The table lists the transverse speed of sound, Poisson's ratio and Young's modulus of 7 crystals that contain copper. All values were calculated with PBEsol in the unnamed code.

| crystal | structure | transverse speed of sound (km/s) | Poisson's ratio | Young's modulus (GPa) |
|---|---|---|---|---|
| V3Cu | Pm-3n | 3.38 | 0.319 | 215.61 |
| AlCuRu | I4mm | 2.85 | 0.341 | 180.29 |
| ZnCuAgSiS4 | I-4 | 2.56 | 0.346 | 76.44 |
| CoCu3 | Cu3Au type | 2.54 | 0.348 | 162.69 |
| Sr2Cu2SeSF2 | P4mm | 2.51 | 0.289 | 90.20 |
| Ga2CuAgTe3Se | P1 | 1.93 | 0.322 | 59.04 |
| Th8Cd3Cu | P422 | 1.58 | 0.332 | 76.24 |

The Young's modulus and the transverse speed of sound tend to rise together. A higher Young's modulus usually goes with a higher transverse speed of sound. CoCu3 and ZnCuAgSiS4 break the pattern. The Young's modulus is 162.69 GPa for CoCu3 and 76.44 GPa for ZnCuAgSiS4. The transverse speed of sound is 2.54 km/s for CoCu3 and 2.56 km/s for ZnCuAgSiS4, so that of CoCu3 is lower. The lowest transverse speed of sound belongs to Th8Cd3Cu (1.58 km/s). The highest belongs to V3Cu (3.38 km/s).